### Crystals of space group P-3m1 compared by density and volume per atom

Using VASP and the PBE method, we computed the density and volume per atom for 10 crystals of space group P-3m1, and the table gathers them in one place. One column is different in kind: the mean atomic mass is simply worked out from the formula of each crystal.

| crystal | density (g/cm³) | mean atomic mass (u) | volume per atom (Å³) |
|---|---|---|---|
| Li2F3 | 2.4 | 14 | 9.68 |
| Al3Cl | 2.5 | 29 | 19.46 |
| TaSi5B2 | 5.3 | 43 | 13.50 |
| TiCuCl2 | 3.8 | 46 | 20.03 |
| TiGeSe4 | 4.8 | 73 | 25.22 |
| Nd2ScCl2 | 4.5 | 81 | 29.83 |
| In6O | 7.0 | 101 | 24.03 |
| Pr2SbSe2 | 6.3 | 112 | 29.41 |
| Si2Bi2Te | 6.6 | 120 | 30.35 |
| Bi3Te2 | 8.0 | 176 | 36.63 |

No crystal here exceeds Bi3Te2 in density, which reaches 8.0 g/cm³, and none falls below Li2F3, at 2.4 g/cm³. Crystals with a higher mean atomic mass tend to have a higher density as well.

One exception is Nd2ScCl2. Its mean atomic mass of 81 u is higher than the 43 u of TaSi5B2, but its density, at 4.5 g/cm³, is lower than that of TaSi5B2, at 5.3 g/cm³. At first it may seem odd that Nd2ScCl2 is less dense than TaSi5B2 while having the heavier atoms. The reason is that each atom takes up more room, 29.83 Å³ compared with 13.50 Å³, and that more than offsets the extra mass. On average, the density is 3.6 g/cm³ for the 3 crystals that contain chlorine and 5.8 g/cm³ for the remaining ones.